# Table of substitution energy and distance to the site's neighbours for point defects in crystals that contain nitrogen

The table below lists the substitution energy and distance to the site's neighbours of 10 point defects in crystals that contain nitrogen. All values were calculated with r2SCAN in the unnamed code.

```
crystal     crystal structure                      defect  substitution energy (eV)  mean distance to neighbours (Å)
Nb2CN                    R-3m  Bi-doped, cell of 28 atoms                       6.8                           2.3794
Hf2Ti2NbN5                R3m  Sb-doped, cell of 40 atoms                       6.3                           2.2981
YScInN3                  Imm2  Sn-doped, cell of 54 atoms                       1.3                           2.2949
MoN                  P6_3/mmc  Lu-doped, cell of 32 atoms                      −2.2                           2.2840
Ta2W2CN3                 Cmm2  Hf-doped, cell of 32 atoms                      −3.2                           2.2514
YNbN2                P6_3/mmc  Ta-doped, cell of 32 atoms                       0.0                           2.2338
HfTi3C2N2                  Pm  Zr-doped, cell of 32 atoms                       0.4                           2.2191
Al2PN                     R3m  Ga-doped, cell of 52 atoms                       0.8                           1.9897
InN                  wurtzite  As-doped, cell of 48 atoms                       2.0                           1.8616
Si2N2O                 Cmc2_1   H-doped, cell of 60 atoms                       7.0                           1.7164
```

The values in the table do not show any clear tendency linking the distance to the site's neighbours with the substitution energy. Of the crystals in the table, H-doped Si2N2O has the highest substitution energy, at 7.0 eV, and Hf-doped Ta2W2CN3 has the lowest, at −3.2 eV. Although Sb-doped Hf2Ti2NbN5 and Sn-doped YScInN3 are close in distance to the site's neighbours (2.2981 Å and 2.2949 Å), their substitution energy is clearly not the same, at 6.3 eV for Sb-doped Hf2Ti2NbN5 and 1.3 eV for Sn-doped YScInN3. The 3 crystals that contain niobium have a mean substitution energy of 4.4 eV, against 0.9 eV for the rest.

All defects considered here are neutral. Their energies refer to atoms exchanged with the pure elements.